The table below lists the transverse speed of sound, elastic constant C13 and shear modulus of 8 crystals that contain nitrogen, all calculated with GFN1-xTB in tblite.

| crystal | structure | transverse speed of sound (km/s) | C13 (GPa) | shear modulus (GPa) |
|---|---|---|---|---|
| AlB4N5 | R3m | 7.93 | 120.1 | 211.03 |
| GaB4N5 | R3m | 7.05 | 123.5 | 216.67 |
| Ti5C2N3 | R-3m | 4.64 | 165.4 | 115.23 |
| HfTiV2C2N2 | P4/mmm | 3.74 | 94.8 | 117.28 |
| V5CN4 | I4/m | 3.51 | 115.5 | 78.79 |
| AlIn3P3N | P3m1 | 2.34 | 43.6 | 23.71 |
| In6P5N | P31m | 2.29 | 42.6 | 24.90 |
| In4AsP2N | R3m | 1.75 | 42.1 | 15.76 |

Crystals with a higher shear modulus mostly have a higher transverse speed of sound as well. Not every pair fits. GaB4N5 has a shear modulus of 216.67 GPa and AlB4N5 one of 211.03 GPa, so the shear modulus of GaB4N5 is higher, but the transverse speed of sound of GaB4N5 is lower: 7.05 km/s, compared with 7.93 km/s for AlB4N5.